For 12 crystals that contain selenium, the minimum direct gaps were calculated with r2SCAN in VASP. The results are listed in the table below. Structural relaxation preceded the calculations and was done with LDA. No calculation is involved in the mean atomic mass, which follows from the composition given by the formula. Whether every crystal listed here can actually be made is not settled by such calculations, and some are known only on paper.

```
crystal       structure  minimum direct gap (eV)  mean atomic mass (u)
PbSe          rock salt                    0.417                   143
GaTlSe2          I4/mcm                    0.573                   108
PdPtSe2S2        P2_1/c                    0.798                    87
Cd4HgSeS4         I-4m2                    1.140                    86
CdSe           wurtzite                    1.230                    96
Cd2SeS           Pmn2_1                    1.393                    84
ZnPbTeSe           P3m1                    1.423                   120
Cd4PbSeS4         I-4m2                    1.578                    86
MgPbSe2             R3m                    1.870                    97
MgCdSe2             R3m                    2.018                    74
K2Se       antifluorite                    2.993                    52
Mg2SeS              R3m                    3.535                    40
```

Sorted by minimum direct gap, the crystals fall roughly into the reverse order by mean atomic mass. A larger minimum direct gap usually comes with a lower mean atomic mass. Compare ZnPbTeSe (minimum direct gap 1.423 eV, mean atomic mass 120 u) with PdPtSe2S2 (minimum direct gap 0.798 eV, mean atomic mass 87 u). The minimum direct gap is larger for ZnPbTeSe, but the mean atomic mass is higher, contrary to the tendency.

Averaged over the 3 crystals that contain magnesium, the minimum direct gap is 2.474 eV, compared with 1.283 eV for the rest. The minimum direct gap ranges from 0.417 eV for PbSe to 3.535 eV for Mg2SeS.